## Crystals of two elements, calculated volume per atom and density

The following volume per atom and density of 13 crystals of two elements come from calculations I ran in VASP 6.6.1 with PBEsol. Unlike the other columns, the mean atomic mass is fixed by the formula.

| crystal | volume per atom (Å³) | mean atomic mass (u) | density (g/cm³) |
|---|---|---|---|
| MgH2 (P-1) | 11.21 | 8.8 | 1.3 |
| HF (CsCl type) | 5.90 | 10.0 | 2.8 |
| Al2O3 (R-3c) | 8.56 | 20.4 | 4.0 |
| VN2 (P1) | 7.44 | 26.3 | 5.9 |
| TiAl3 (I4mm) | 15.57 | 32.2 | 3.4 |
| LaH3 (I4/mmm) | 10.38 | 35.5 | 5.7 |
| GaO (P-6m2) | 13.44 | 42.9 | 5.3 |
| TiSe (NiAs type) | 16.53 | 63.4 | 6.4 |
| RbBr (I4/mmm) | 40.27 | 82.7 | 3.4 |
| SbAs (R3m) | 25.02 | 98.3 | 6.5 |
| YIn (CsCl type) | 25.45 | 101.9 | 6.6 |
| BBi (CsCl type) | 18.39 | 109.9 | 9.9 |
| ZnPt (P4/mmm) | 14.00 | 130.2 | 15.4 |

Of all entries, ZnPt shows the highest density (15.4 g/cm³) and MgH2 the lowest (1.3 g/cm³). On the whole, the mean atomic mass rises with the density, though not for every pair. VN2 and RbBr go against this: VN2 has the higher density of the two (5.9 g/cm³ against 3.4 g/cm³), yet its mean atomic mass is lower (26.3 u against 82.7 u). Despite its heavier atoms, RbBr is less dense than VN2, because its atoms take up more room (40.27 Å³ against 7.44 Å³ per atom). With density equal to mean atomic mass over volume per atom, the volume difference decides the comparison. I find a mean density of 3.3 g/cm³ for the 3 crystals that contain hydrogen and of 6.7 g/cm³ for the remainder.